**Calculated electronic permittivity, volume per atom and lattice parameter c of crystals of space group Cmc2_1**

The table below lists 10 crystals of space group Cmc2_1 with their electronic permittivity, volume per atom and lattice parameter c. All values were calculated with PBE in VASP.

<table>
<tr><th>crystal</th><th>electronic relative permittivity</th><th>volume per atom (Å³)</th><th>c (Å)</th></tr>
<tr><td>Si2N2O</td><td>3.362</td><td>12.18</td><td>4.90</td></tr>
<tr><td>ScAl2N3</td><td>5.443</td><td>11.75</td><td>5.02</td></tr>
<tr><td>AlGa2N3</td><td>5.391</td><td>11.38</td><td>5.18</td></tr>
<tr><td>Ti2SN2</td><td>7.811</td><td>18.53</td><td>5.39</td></tr>
<tr><td>Ti2N2O</td><td>5.993</td><td>16.69</td><td>5.47</td></tr>
<tr><td>Si2P2O</td><td>7.379</td><td>18.95</td><td>5.90</td></tr>
<tr><td>Si2As2O</td><td>8.576</td><td>21.01</td><td>6.15</td></tr>
<tr><td>AlGa2P3</td><td>9.563</td><td>20.85</td><td>6.39</td></tr>
<tr><td>Al3As2P</td><td>9.052</td><td>22.59</td><td>6.55</td></tr>
<tr><td>Li4GeS3O</td><td>4.222</td><td>16.51</td><td>7.12</td></tr>
</table>

If you compare pairs of crystals, the one with the higher electronic permittivity mostly also has the larger volume per atom. The tendency does not hold for ScAl2N3 and Li4GeS3O. The electronic permittivity of ScAl2N3 is 5.443 and that of Li4GeS3O is 4.222, but the volume per atom of ScAl2N3 (11.75 Å³) is smaller than that of Li4GeS3O (16.51 Å³). A further counterexample: AlGa2N3 has a higher electronic permittivity than Si2N2O (5.391 and 3.362), yet the volume per atom of AlGa2N3 is smaller, at 11.38 Å³ against 12.18 Å³ for Si2N2O. Averaged over the 3 crystals that contain phosphorus, the electronic permittivity is 8.665, compared with 5.828 for the rest. The series Si2N2O 3.362, Si2P2O 7.379, Si2As2O 8.576 shows a steady rise in electronic permittivity as one element moves down its group.